### Calculated defect formation energy, outward shift of the neighbours and maximum shift of a host atom for point defects in crystals that contain tellurium

Below are defect formation energy, outward shift of the neighbours and maximum shift of a host atom for 8 point defects in crystals that contain tellurium. Every value comes from PBE+D3(BJ) calculations done in VASP.

| crystal | crystal structure | defect | defect formation energy (eV) | mean outward shift of neighbours (Å) | max. shift of a host atom (Å) |
|---|---|---|---|---|---|
| CuTe | Pmmn | Cu vacancy, cell of 31 atoms | 0.37 | −0.09 | 0.2 |
| TiTaTe4 | P-3m1 | Te vacancy (next to 3 Ta), cell of 23 atoms | 2.85 | −0.32 | 0.4 |
| GaInTeSe | R3m | Te-on-In antisite, +1% biaxial strain in the (0001) plane, cell of 28 atoms | 1.80 | 0.12 | 0.5 |
| Mo2TeSeS2 | P3m1 | S-on-Se antisite, −3% biaxial strain in the (0001) plane, cell of 24 atoms | −0.54 | −0.02 | 0.0 |
| HfSnTe3S | Pm | S-on-Sn antisite, cell of 24 atoms | 1.00 | −0.14 | 0.2 |
| Sb2Te2Se | R-3m | Te-on-Se antisite, +2% biaxial strain in the (0001) plane, cell of 35 atoms | 0.42 | 0.09 | 0.1 |
| Sb6Te5Se4 | Cm | Sb-on-Te antisite (site 4 of 5), cell of 30 atoms | 0.53 | −0.11 | 0.1 |
| GaIn3Te2Se2 | P3m1 | In vacancy (site 1 of 3), cell of 31 atoms | 2.33 | −0.71 | 1.4 |

Looking down the maximum shift of a host atom column, the values run from 0.0 Å for the S-on-Se antisite in Mo2TeSeS2 to 1.4 Å for the In vacancy in GaIn3Te2Se2. Set side by side, defect formation energy and maximum shift of a host atom mostly move in the same direction, a higher defect formation energy going with a larger maximum shift of a host atom. Compared with the Cu vacancy in CuTe, the Sb-on-Te antisite in Sb6Te5Se4 has a higher defect formation energy, 0.53 eV against 0.37 eV, and nevertheless a smaller maximum shift of a host atom, 0.1 Å against 0.2 Å. Neutral defects throughout, and the energies assume atoms are exchanged with the pure elements.